Table below has 15 crystals that contain calcium. Columns: minimum optical phonon frequency and electronic permittivity. All values calculated with PBEsol in the unnamed code.

```
crystal                    min. optical phonon at Γ (cm⁻¹)  electronic relative permittivity
CaHfF6 (Fm-3m)                                       29.75                              1.96
CaZrF6 (Fm-3m)                                       30.32                              1.99
RbCaF3 (cubic perovskite)                            52.21                              2.19
CaCO3 (R-3c)                                         99.55                              2.80
CaZnSi2O6 (C2/c)                                    103.59                              3.31
Ca3Ta2O8 (R-3m)                                     -83.37                              3.69
SrCa2O3 (Immm)                                     -193.11                              3.87
Ca2SiGeO6 (Fm-3m)                                  -191.58                              4.06
CaZnO2 (R3m)                                         85.65                              4.22
CaTiO3 (R3c)                                        111.57                              5.77
CaTi2SnO6 (P4mm)                                    -45.47                              6.04
BaCaTi2O6 (P4mm)                                    -89.26                              6.14
Ba2CaTi3O9 (P-3m1)                                 -151.66                              6.59
Ca2VN3 (C2/c)                                        78.88                              7.07
CaLa2S4 (I-42d)                                      91.76                              7.86
```

Minimum optical phonon frequency runs from -193.11 cm⁻¹ for SrCa2O3 up to 111.57 cm⁻¹ for CaTiO3. No clear link between electronic permittivity and minimum optical phonon frequency in this table. Reading the phonon table: negative entries mark imaginary frequencies. Where one appears, the structure is not stable in this form. Whether each of these crystals can be made is open. These calculations don't answer it, and some crystals exist only on paper.